We calculated the minimum direct gaps of 14 crystals that contain oxygen with WC in Quantum ESPRESSO and give the results in the table. All structures used here come from an earlier relaxation with r2SCAN. Mean atomic masses are given for comparison. They follow from the formula and are not an output of the calculations.

```
crystal                   mean atomic mass (u)  minimum direct gap (eV)
KAlC2O6 (R-3)                               19                     5.02
GeCO4 (F-43m)                               25                     3.50
CsAlC2O6 (R-3)                              28                     4.84
KAlMo2O8 (P-3m1)                            32                     3.94
YAlO3 (cubic perovskite)                    33                     3.42
YInSi2O7 (C2)                               34                     3.62
Al2CuAgO4 (P-6m2)                           36                     1.92
Sc3AlCd2O8 (R-3m)                           37                     2.40
HfSiO4 (P-42_1m)                            45                     3.14
KTaO3 (cubic perovskite)                    54                     2.75
RbHf2GaO6 (P4/mmm)                          61                     1.84
KLaHf2O6 (Amm2)                             63                     3.77
CaTa2Bi2O9 (I4/mmm)                         69                     2.63
Bi2SeO2 (I4/mmm)                           106                     1.32
```

No crystal here has a minimum direct gap above that of KAlC2O6, which is 5.02 eV, and none has one below that of Bi2SeO2, which is 1.32 eV. As a tendency, the crystals with the higher mean atomic masses are those with the smaller minimum direct gaps, with some exceptions. Compare KLaHf2O6 and Al2CuAgO4: the mean atomic mass is 63 u for KLaHf2O6 and 36 u for Al2CuAgO4, while the minimum direct gap is 3.77 eV and 1.92 eV. So here the higher mean atomic mass goes with the larger minimum direct gap. Some of these crystals exist only on paper. Calculations like these do not show which of them can be made.